### Crystals of three elements: calculated static permittivity and isotopically pure lattice thermal conductivity at 300 K

In the following table you will find 7 crystals of three elements together with their static permittivity and isotopically pure lattice thermal conductivity at 300 K. All of these numbers were calculated with PBEsol in VASP.

```
crystal  structure  static relative permittivity  lattice thermal conductivity at 300 K, single isotopes (W/(m K))
AlBN2       Pmc2_1                          10.4                                                                73
MgBe2N2      P-3m1                          11.7                                                                42
ScInN2        P3m1                          13.0                                                                59
Sr6SnO8      Fm-3m                          13.2                                                                 5
NaLi2As    Heusler                          16.0                                                                 5
RbBiSe2       R-3m                          29.9                                                                 2
Sc2AlN3      P-3m1                          37.8                                                                23
```

Of all the crystals here, Sc2AlN3 has the highest static permittivity (37.8), while AlBN2 has the lowest (10.4). On the whole, the static permittivity is lower where the isotopically pure lattice thermal conductivity at 300 K is higher, though not in every case. The tendency does not hold for Sc2AlN3 and Sr6SnO8. The isotopically pure lattice thermal conductivity at 300 K of Sc2AlN3 is 23 W/(m K) and that of Sr6SnO8 is 5 W/(m K), but the static permittivity of Sc2AlN3, 37.8, is higher than the 13.2 of Sr6SnO8.